Calculated mean nearest-neighbour distance, formation energy and density of crystals that contain gold

Calculations with SevenNet-l3i5 in SevenNet give the mean nearest-neighbour distance, formation energy and density for the 7 crystals that contain gold in the table below.

| crystal | structure | mean nearest-neighbour distance (Å) | formation energy (eV/atom) | density (g/cm³) |
|---|---|---|---|---|
| LaInAu2 | Heusler | 3.1407 | -0.73 | 11.27 |
| LuZrAu4 | C2/m | 2.9447 | -0.74 | 14.74 |
| ZrAu2 | I4/mmm | 2.9350 | -0.58 | 13.91 |
| AuSn4 | Ccce | 2.9207 | -0.07 | 8.47 |
| LiMg2Au | Heusler | 2.8528 | -0.47 | 5.87 |
| Li2AuCl3 | P-3m1 | 2.6319 | -1.14 | 4.66 |
| NaAu2N | P4/mmm | 2.1726 | 0.31 | 8.42 |

The mean nearest-neighbour distance is largest for LaInAu2, at 3.1407 Å, and smallest for NaAu2N, at 2.1726 Å. There is a tendency for the mean nearest-neighbour distance and the density to rise together: crystals with a larger mean nearest-neighbour distance usually have a higher density. One exception: LaInAu2 has a larger mean nearest-neighbour distance than LuZrAu4 (3.1407 Å against 2.9447 Å), while its density is lower (11.27 g/cm³ against 14.74 g/cm³).